The table lists the minimum direct gap and volume per atom of 13 crystals that contain tungsten, calculated with LDA in GPAW.

```
crystal   structure  minimum direct gap (eV)  volume per atom (Å³)
Sr2ZnWO6       I4/m                    3.177                11.913
WSnO5          I4mm                    2.500                17.942
WSiO5          I4mm                    1.764                14.415
W2MoS6         P3m1                    1.627                16.983
WO3       ReO3 type                    1.627                13.328
W2SeS3         P3m1                    1.508                17.629
WO3          P6/mmm                    1.365                14.564
W3MoSe7S       P3m1                    1.275                19.143
W2Te2SeS       P3m1                    1.210                20.978
WMoTe2S2         Cm                    1.169                21.009
WSeS          P-6m2                    1.050                18.233
WMoTeSe3       P3m1                    1.039                20.398
W2Te3Se        P3m1                    1.004                22.684
```

At 3.177 eV, the minimum direct gap of Sr2ZnWO6 is the largest. At 1.004 eV, that of W2Te3Se is the smallest. Crystals with a larger volume per atom mostly have a smaller minimum direct gap.

The tendency does not hold for WSnO5 against WO3 (P6/mmm). With a volume per atom of 17.942 Å³ against 14.564 Å³, WSnO5 still has a minimum direct gap of 2.500 eV, which is larger than the 1.365 eV of WO3 (P6/mmm). Split the table: 5 crystals contain oxygen, with a mean minimum direct gap of 2.087 eV. The others average 1.235 eV.